# Computed outward shift of the neighbours and density of states near the Fermi level for a set of point defects in crystals that contain scandium

For 15 point defects in crystals that contain scandium, the outward shift of the neighbours and density of states near the Fermi level were computed with r2SCAN using the unnamed code, and the results are collected in the following table.

```
crystal    crystal structure                                                                        defect  mean outward shift of neighbours (Å)  DOS within 0.4 eV of the Fermi level (states/eV per atom)
Sc5Ta5Ge6                 Pm                                    Ta vacancy (site 1 of 4), cell of 31 atoms                                -0.065                                                      0.565
ScAl2GaP4             P4/mmm    Ga-on-Sc antisite, +3% biaxial strain in the (001) plane, cell of 32 atoms                                -0.063                                                      0.265
Sc5N4                   R-3m                                    Sc vacancy (site 1 of 3), cell of 35 atoms                                 0.126                                                      0.246
ScMnAsO               P4/nmm                                                  Mn vacancy, cell of 31 atoms                                -0.108                                                      0.375
Sc5As4Se                I4/m                          Sc vacancy (next to 4 As and 2 Se), cell of 29 atoms                                 0.025                                                      0.138
LaScPd6               P4/mmm                          Pd vacancy (next to 8 Pd and 4 Sc), cell of 31 atoms                                -0.038                                                      0.335
Sc2AlSi2              P4/mbm                                           Si-on-Sc antisite, cell of 30 atoms                                -0.003                                                      0.374
ScNi2            cubic Laves                                           Sc-on-Ni antisite, cell of 24 atoms                                 0.034                                                      0.735
ScHf6N8                Fm-3m                                                  Hf vacancy, cell of 29 atoms                                 0.119                                                      0.088
ScAl                    R-3m  Sc-on-Al antisite, +4.5% biaxial strain in the (111) plane, cell of 32 atoms                                 0.064                                                      0.631
ScPd6Sb               P4/mmm                                           Sb-on-Sc antisite, cell of 32 atoms                                 0.014                                                      0.404
ScN                rock salt                                                   N vacancy, cell of 31 atoms                                 0.074                                                      0.101
Ba2ScPbO6              Fm-3m                                                  Ba vacancy, cell of 29 atoms                                 0.098                                                      0.897
Sc8N5                   R-3m                                    Sc vacancy (site 1 of 4), cell of 51 atoms                                 0.134                                                      0.460
LiSc2Co              Heusler                                           Sc-on-Li antisite, cell of 32 atoms                                 0.097                                                      0.640
```

The smallest outward shift of the neighbours was calculated for the Mn vacancy in ScMnAsO, -0.108 Å, whereas the Sc vacancy in Sc8N5 reaches the largest outward shift of the neighbours in the set, 0.134 Å. When the density of states near the Fermi level is compared with the outward shift of the neighbours across the table, no systematic trend emerges. The mean outward shift of the neighbours is 0.113 Å among the 4 crystals that contain nitrogen and 0.005 Å among those that do not.